## Ionisation energy and electron affinity for a set of single layers

Here we compare 8 single layers. For each one the table gives the ionisation energy and electron affinity. The values come from RPBE calculations in Quantum ESPRESSO. The crystal structures come from an earlier relaxation with PBE.

```
crystal          ionisation energy (eV)  electron affinity (eV)
Sb2S3                               5.4                   4.108
Sb4Se3S3                            5.2                   4.180
Sb2Te2Se                            4.9                   4.248
Bi2Te2Se                            5.4                   4.471
Sc2Te2Se                            5.2                   4.782
Bi2Sb2Te2SeS3                       5.3                   4.790
ScIn3Bi2Sb2Te12                     5.2                   4.889
ZrHfSe2S2                           5.7                   5.138
```

At the top of the electron affinity scale stands ZrHfSe2S2, with 5.138 eV. At the bottom stands Sb2S3, with 4.108 eV. In this table the ionisation energy and the electron affinity show no clear relation. The 5 crystals that contain antimony have a mean electron affinity of 4.443 eV. The others have a mean of 4.797 eV.